**A table of birefringence and band gap for crystals of space group R3m**

We calculated the birefringence and band gap of 6 crystals of space group R3m with PBE+D3(BJ) in Quantum ESPRESSO 7.5, and the results are listed below. The atomic positions and cell shapes were relaxed in advance, using PBE. The mean atomic mass is not a result of the calculations. It follows directly from the formula. Keep in mind that PBE+D3(BJ) usually gives band gaps smaller than those measured.

| crystal | mean atomic mass (u) | birefringence, extraordinary less ordinary index | band gap (eV) |
|---|---|---|---|
| LiNO3 | 14 | -0.25 | 2.58 |
| NaNO3 | 17 | -0.24 | 2.62 |
| KNO3 | 20 | -0.20 | 3.00 |
| RbClO3 | 34 | -0.12 | 5.28 |
| AgNO3 | 34 | -0.35 | 1.72 |
| NaLiBrCl | 36 | -0.01 | 4.49 |

A higher birefringence mostly goes with a larger band gap here, although the trend is not strict. NaLiBrCl goes against this: its birefringence is higher than that of RbClO3 (-0.01 against -0.12), yet its band gap is smaller (4.49 eV against 5.28 eV). Of all the crystals in the table, NaLiBrCl has the highest birefringence at -0.01, while AgNO3 has the lowest birefringence at -0.35.